## Data set: aluminium-doped crystals that contain nitrogen and their distance to the site's neighbours, maximum gap near the Fermi level, change in volume per atom and substitution energy

This exercise uses calculated data for 9 aluminium-doped crystals that contain nitrogen. The table gives distance to the site's neighbours, maximum gap near the Fermi level, change in volume per atom and substitution energy, obtained with PBEsol in the unnamed plane-wave code.

| crystal | crystal structure | defect | mean distance to neighbours (Å) | max. gap near the Fermi level (eV) | change in volume (%) | substitution energy (eV) |
|---|---|---|---|---|---|---|
| YSc2Ga2N5 | R-3m | Al-doped, cell of 30 atoms | 2.13 | 0.819 | -0.6 | -2.03 |
| GaN | wurtzite | Al-doped, cell of 48 atoms | 1.90 | 1.965 | -0.3 | -1.74 |
| Ba2ZnAsN | P2_1/m | Al-doped, cell of 40 atoms | 1.80 | 0.556 | 0.2 | -0.39 |
| Ca4GeN4 | P2_1/c | Al-doped, cell of 36 atoms | 1.92 | 1.361 | -0.1 | -0.09 |
| ZnSiN2 | I-42d | Al-doped, cell of 32 atoms | 1.94 | 3.047 | -0.1 | 0.15 |
| ScN | zinc blende | Al-doped, cell of 32 atoms | 1.95 | 2.258 | -1.8 | 1.04 |
| Si3N4 | P31c | Al-doped, cell of 28 atoms | 1.84 | 4.653 | 1.6 | 1.82 |
| SiGeN2O | P2_1 | Al-doped, cell of 30 atoms | 1.82 | 3.565 | 2.2 | 1.99 |
| CdCN2 | R-3m | Al-doped, cell of 64 atoms | 1.72 | 1.812 | 1.4 | 2.46 |

Compare any two crystals in the table. In most cases, the one with the larger change in volume per atom has the smaller distance to the site's neighbours. An example against the trend is Al-doped Si3N4 compared with Al-doped Ba2ZnAsN. With 1.6 % against 0.2 %, Al-doped Si3N4 has the larger change in volume per atom. Its distance to the site's neighbours, however, is larger: 1.84 Å against 1.80 Å.